Transverse speed of sound and longitudinal speed of sound of crystals that contain manganese from calculation

Collected here are the transverse speed of sound and longitudinal speed of sound of 17 crystals that contain manganese. None of the values is taken from experiment, since each was obtained in a PET-OMat-S calculation with UPET.

```
crystal         structure  transverse speed of sound (km/s)  longitudinal speed of sound (km/s)
MnFe3Co2Ni6            Pm                             2.919                                5.59
MnCoNiPt             Pmm2                             2.490                                4.35
MnPtO3                R3c                             2.563                                5.27
MnZn6                Cmmm                             2.418                                4.30
MnFeNi               I4mm                             2.838                                4.78
MnFe2Ni3             P2/m                             2.839                                5.01
MnCoNi4Pt2           Pmm2                             2.677                                4.91
Zr3HfMn8             P3m1                             1.991                                4.67
YMnC               P4/nmm                             3.079                                5.52
Mn4Ga5Ni           P4/mmm                             2.784                                4.85
Ba2MnTeO6           Fm-3m                             3.069                                5.52
MnFeCo2Ni2Pt2        P4mm                             2.659                                4.89
MnF2             P4_2/mnm                             2.784                                5.67
HfMn3Fe3Si4Ge2         P1                             3.627                                6.16
MnFe2CoNi8           P4mm                             3.279                                5.84
Mn2FeNi4Pt           Pmm2                             2.699                                4.75
TiVMnCu              P4mm                             2.564                                5.63
```

On the whole, the transverse speed of sound is higher where the longitudinal speed of sound is higher, even if not every pair of crystals follows this pattern. An exception to the trend appears when TiVMnCu is compared with MnFeNi. The longitudinal speed of sound of TiVMnCu, 5.63 km/s, is higher than that of MnFeNi, 4.78 km/s, and still its transverse speed of sound is lower, 2.564 km/s against 2.838 km/s. The same kind of deviation also occurs for MnPtO3 relative to Mn4Ga5Ni, where a higher longitudinal speed of sound (5.27 km/s versus 4.85 km/s) is accompanied by a transverse speed of sound that is lower (2.563 km/s versus 2.784 km/s). Within the table, HfMn3Fe3Si4Ge2 has the highest longitudinal speed of sound, at 6.16 km/s, while MnZn6 has the lowest, at 4.30 km/s.